The table lists the outward shift of the neighbours and maximum shift of a host atom of 18 point defects in crystals that contain silicon, calculated with r2SCAN in the unnamed plane-wave code.

```
crystal      crystal structure                                                               defect  mean outward shift of neighbours (Å)  max. shift of a host atom (Å)
SnSiO4                    Cmmm                            O vacancy (4-fold site), cell of 23 atoms                                -0.207                           0.81
Si2GeSnO8                 Cmmm             O vacancy (next to 1 O, 2 Si and 1 Sn), cell of 23 atoms                                -0.209                           0.78
Ti2SiGeO8                   C2                            O vacancy (site 2 of 4), cell of 23 atoms                                -0.309                           0.57
SiGe2Sn                 Pmn2_1                                         Sn vacancy, cell of 31 atoms                                -0.302                           0.56
Si3GeO8                     P1                            O vacancy (site 2 of 8), cell of 23 atoms                                -0.190                           0.41
SiGe13                     R3m                         Ge vacancy (site 10 of 13), cell of 41 atoms                                -0.337                           0.36
Si3Ge                     P3m1                          Si vacancy (site 6 of 12), cell of 47 atoms                                -0.088                           0.34
Si4GeC                    P3m1                                         Ge vacancy, cell of 23 atoms                                -0.278                           0.30
SiGe4                    I-4m2                           Ge vacancy (site 1 of 5), cell of 49 atoms                                -0.227                           0.24
Tl2HgSiTe4               I-42m                                         Hg vacancy, cell of 31 atoms                                -0.003                           0.24
PtSi                      Pnma  Pt vacancy, −2% biaxial strain in the (001) plane, cell of 31 atoms                                -0.108                           0.23
Si3GeSn2N8                  Pm                            N vacancy (site 3 of 8), cell of 27 atoms                                 0.017                           0.17
HfTi7Si8                    Pm                           Ti vacancy (site 1 of 7), cell of 31 atoms                                -0.058                           0.11
Zr2WSi2                 P4/mbm                                          W vacancy, cell of 29 atoms                                 0.049                           0.08
Ti6AlSiC4                P-6m2                            C vacancy (site 2 of 2), cell of 47 atoms                                 0.064                           0.07
Hf4Ti3IrSi8                 Pm                    Hf-on-Ti antisite (site 1 of 3), cell of 32 atoms                                 0.046                           0.06
TaWSi4                    Cmmm                                   Si-on-W antisite, cell of 36 atoms                                 0.050                           0.06
CoNi3Si8                  R-3m                           Si vacancy (site 1 of 4), cell of 35 atoms                                 0.035                           0.05
```

The largest outward shift of the neighbours in the table belongs to the C vacancy in Ti6AlSiC4, at 0.064 Å, and the smallest to the Ge vacancy in SiGe13, at -0.337 Å. Where the maximum shift of a host atom is larger, the outward shift of the neighbours is usually smaller. The tendency fails for the O vacancy in SnSiO4 and the Ge vacancy in SiGe13. Although the O vacancy in SnSiO4 has the larger maximum shift of a host atom, 0.81 Å against 0.36 Å, its outward shift of the neighbours of -0.207 Å is larger than the -0.337 Å of the Ge vacancy in SiGe13. The O vacancy in Si3GeO8 and the Ge vacancy in Si4GeC form a further exception. The maximum shift of a host atom of the O vacancy in Si3GeO8, 0.41 Å, is larger than the 0.30 Å of the Ge vacancy in Si4GeC, but its outward shift of the neighbours, -0.190 Å, is larger than the -0.278 Å of the Ge vacancy in Si4GeC. Of the crystals listed, 9 contain germanium. Their mean outward shift of the neighbours is -0.214 Å, while that of the others is -0.015 Å.